The Young's modulus, bulk modulus and mean nearest-neighbour distance of crystals of two elements from calculation

Calculations with VASP at the PW91 level supply the Young's modulus, bulk modulus and mean nearest-neighbour distance of the 7 crystals of two elements assembled in the table.

```
crystal             Young's modulus (GPa)  bulk modulus (GPa)  mean nearest-neighbour distance (Å)
Li3Zn (Fm-3m)                       24.21               24.28                                2.776
InN (rock salt)                    234.64              160.73                                2.354
GaRu (CsCl type)                   233.09              201.79                                2.626
FePt3 (Cu3Au type)                 205.77              222.64                                2.770
SiC (rock salt)                    453.73              241.29                                2.030
SiC (NiAs type)                    382.50              241.34                                2.042
NbN (rock salt)                    326.78              308.92                                2.229
```

The mean nearest-neighbour distances and the Young's moduli place the crystals in mutually reversed orders. At one end of the range of Young's moduli stands SiC (rock salt) with 453.73 GPa, at the other Li3Zn with 24.21 GPa.